**Young's modulus and elastic constant C44 across crystals that contain silicon**

Each row holds one of 8 crystals that contain silicon, with its Young's modulus and elastic constant C44 as calculated by PET-MAD-S 1.6 in UPET.

```
crystal            Young's modulus (GPa)  C44 (GPa)
Ti2WSiC2 (P6_3mc)                    296     171.49
SiPbC2 (P6_3mc)                      219      74.74
HfWSi (P3m1)                         158     102.40
SiGe7 (P-43m)                         99      48.64
Si2Ge7Sn (R3m)                        93      33.27
Cu2HgSiS4 (I-42m)                     75      37.42
SiGe2Pb (P-4m2)                       73      34.39
SiGeSn6 (P-4m2)                       56      28.85
```

Crystals with a higher elastic constant C44 mostly have a higher Young's modulus as well. HfWSi breaks the pattern relative to SiPbC2. Its elastic constant C44 is higher (102.40 GPa against 74.74 GPa), while its Young's modulus is lower (158 GPa against 219 GPa).